## Formation energy and transverse speed of sound in crystals of space group Cm, calculated values

The table holds 11 crystals of space group Cm. It lists their formation energy and transverse speed of sound. The unnamed code was used to compute these with PBE. The mean atomic mass is a property of the formula. The calculations do not produce it.

```
crystal	formation energy (eV/atom)	transverse speed of sound (km/s)	mean atomic mass (u)
NbVW2	-0.039	2.3	128
Al3In3Bi3As2P	-0.116	2.0	103
GaAlSb2	-0.156	2.5	85
AlGa2B3P6	-0.182	4.8	32
In6SbAs3P2	-0.197	2.2	91
AlGa2InSbAs3	-0.286	2.6	78
ScAlIn4N6	-0.383	3.1	51
Ga5InP6	-0.384	3.3	54
YInB2N4	-0.402	2.7	35
Al4In2As5P	-0.415	2.9	62
GaAlN2	-0.905	4.9	31
```

The transverse speed of sound ranges from 2.0 km/s to 4.9 km/s. The low end is Al3In3Bi3As2P. The high end is GaAlN2. Crystals with a higher mean atomic mass mostly have a lower transverse speed of sound. This is a tendency, not a strict rule. Ga5InP6 and YInB2N4 go against this tendency. Ga5InP6 has the higher mean atomic mass, 54 u against 35 u. Yet its transverse speed of sound is higher, 3.3 km/s against 2.7 km/s.